Volume per atom, density and density of states near the Fermi level computed for crystals that contain iridium

VASP 6.6.1 was used to calculate the volume per atom, density and density of states near the Fermi level of 12 crystals that contain iridium with LAK, and the results were entered in the table. Mean atomic masses were taken from the composition given by each formula and were not part of the calculated results.

```json
[
  {"crystal": "NiIrSi4 (P4/mmm)", "volume per atom (Å³)": 14.273, "density (g/cm³)": 7.044, "mean atomic mass (u)": 61, "DOS within 0.2 eV of the Fermi level (states/eV per atom)": 0.167},
  {"crystal": "Al2Ir (P-62m)", "volume per atom (Å³)": 14.542, "density (g/cm³)": 9.370, "mean atomic mass (u)": 82, "DOS within 0.2 eV of the Fermi level (states/eV per atom)": 0.215},
  {"crystal": "Ti3Ir (Pm-3n)", "volume per atom (Å³)": 16.076, "density (g/cm³)": 8.672, "mean atomic mass (u)": 84, "DOS within 0.2 eV of the Fermi level (states/eV per atom)": 1.186},
  {"crystal": "NdAuIrSi3 (P-6m2)", "volume per atom (Å³)": 17.728, "density (g/cm³)": 9.643, "mean atomic mass (u)": 103, "DOS within 0.2 eV of the Fermi level (states/eV per atom)": 0.880},
  {"crystal": "IrSe2 (rutile)", "volume per atom (Å³)": 21.540, "density (g/cm³)": 8.998, "mean atomic mass (u)": 117, "DOS within 0.2 eV of the Fermi level (states/eV per atom)": 1.161},
  {"crystal": "CuIr (R-3m)", "volume per atom (Å³)": 13.618, "density (g/cm³)": 15.594, "mean atomic mass (u)": 128, "DOS within 0.2 eV of the Fermi level (states/eV per atom)": 1.171},
  {"crystal": "ZrGa3Ir4 (Im-3m)", "volume per atom (Å³)": 15.339, "density (g/cm³)": 14.469, "mean atomic mass (u)": 134, "DOS within 0.2 eV of the Fermi level (states/eV per atom)": 0.640},
  {"crystal": "IrRu (R-3m)", "volume per atom (Å³)": 14.332, "density (g/cm³)": 16.990, "mean atomic mass (u)": 147, "DOS within 0.2 eV of the Fermi level (states/eV per atom)": 0.917},
  {"crystal": "NbIr6Mo (P-6m2)", "volume per atom (Å³)": 15.055, "density (g/cm³)": 18.505, "mean atomic mass (u)": 168, "DOS within 0.2 eV of the Fermi level (states/eV per atom)": 0.468},
  {"crystal": "Ta7Ir (Pm-3)", "volume per atom (Å³)": 18.344, "density (g/cm³)": 16.508, "mean atomic mass (u)": 182, "DOS within 0.2 eV of the Fermi level (states/eV per atom)": 0.753},
  {"crystal": "IrW (CsCl type)", "volume per atom (Å³)": 15.655, "density (g/cm³)": 19.944, "mean atomic mass (u)": 188, "DOS within 0.2 eV of the Fermi level (states/eV per atom)": 1.529},
  {"crystal": "PtIr3 (P2/m)", "volume per atom (Å³)": 15.372, "density (g/cm³)": 20.842, "mean atomic mass (u)": 193, "DOS within 0.2 eV of the Fermi level (states/eV per atom)": 1.149}
]
```

- No crystal in the table exceeded PtIr3 in density, which came to 20.842 g/cm³, and none fell below NiIrSi4, at 7.044 g/cm³.
- The table showed a tendency for crystals of higher density to have a higher mean atomic mass.
- Compared with Ti3Ir, Al2Ir had a higher density, 9.370 g/cm³ against 8.672 g/cm³, but a lower mean atomic mass, 82 u against 84 u, contrary to the tendency.
- Despite having heavier atoms, Ti3Ir was less dense than Al2Ir. Each atom took up 16.076 Å³, against 14.542 Å³ for Al2Ir, and this explained the result.